# Crystals of space group P3m1 that contain sulfur: calculated longitudinal speed of sound, Young's modulus, elastic constant C12 and band gap

The table below lists the calculated longitudinal speed of sound, Young's modulus, elastic constant C12 and band gap of 8 crystals of space group P3m1 that contain sulfur. All values were obtained with PBEsol in the unnamed code. With PBEsol, calculated band gaps tend to fall below the measured values.

```
crystal      longitudinal speed of sound (km/s)  Young's modulus (GPa)  C12 (GPa)  band gap (eV)
Hg4TeSe2S                                  2.91                   36.8      43.34            0.0
Hg3TeS2                                    2.98                   37.4      40.74            0.0
Hg4SeS3                                    3.16                   41.6      50.33            0.0
Mg2Cd4SeS5                                 4.41                   47.1      46.31            0.9
MgZnSeS                                    4.89                   56.1      48.88            1.9
Zn3Hg3Se2S4                                3.76                   57.2      49.37            0.2
Zn4TeSe2S                                  4.34                   72.1      45.91            0.3
Zn6TeSeS4                                  4.81                   80.6      51.05            0.2
```

Averaged over the 4 crystals that contain mercury, the band gap is 0.1 eV, compared with 0.8 eV for the remaining ones. The band gap and the longitudinal speed of sound largely move together, so a larger band gap mostly comes with a higher longitudinal speed of sound. Compare Zn4TeSe2S with Zn6TeSeS4. The band gap is larger for Zn4TeSe2S (0.3 eV against 0.2 eV), but the longitudinal speed of sound of Zn4TeSe2S is lower (4.34 km/s against 4.81 km/s).